## Crystals of space group Pm-3m: elastic constant C11, Debye temperature, longitudinal speed of sound and elastic constant C44

For 19 crystals of space group Pm-3m, we calculated the elastic constant C11, Debye temperature, longitudinal speed of sound and elastic constant C44 with r2SCAN, using VASP. The results are collected in the table that follows.

| crystal | C11 (GPa) | elastic Debye temperature (K) | longitudinal speed of sound (km/s) | C44 (GPa) |
|---|---|---|---|---|
| K3SeF | 59 | 273 | 4.2 | 12 |
| CdSn3S4 | 144 | 284 | 4.5 | 20 |
| Ba3GeO | 84 | 239 | 3.8 | 26 |
| Ba3PbO | 72 | 212 | 3.4 | 29 |
| Y3GaP4 | 187 | 390 | 5.9 | 34 |
| Sr3BiN | 103 | 286 | 4.2 | 40 |
| YB6 | 480 | 755 | 8.9 | 41 |
| Y3InP4 | 187 | 397 | 5.9 | 43 |
| Ca3GeN | 108 | 427 | 6.1 | 45 |
| Ca3SiO | 144 | 550 | 7.3 | 54 |
| Sc3InO | 185 | 461 | 6.2 | 71 |
| Hf3InN4 | 483 | 466 | 5.8 | 100 |
| YIn3N4 | 292 | 525 | 6.5 | 125 |
| VO | 612 | 837 | 9.5 | 126 |
| Mg3CuO4 | 308 | 797 | 8.6 | 132 |
| Hf3CrN4 | 572 | 570 | 6.5 | 152 |
| HfTi3N4 | 628 | 756 | 8.4 | 158 |
| Ta4C3N | 783 | 573 | 6.6 | 164 |
| NbV3C4 | 663 | 918 | 9.8 | 200 |

There is a general tendency in the table for a higher elastic constant C44 to go along with a higher elastic constant C11. One exception is Ca3GeN. Its elastic constant C44 of 45 GPa is higher than the 34 GPa of Y3GaP4, but its elastic constant C11, at 108 GPa, is lower than that of Y3GaP4, at 187 GPa.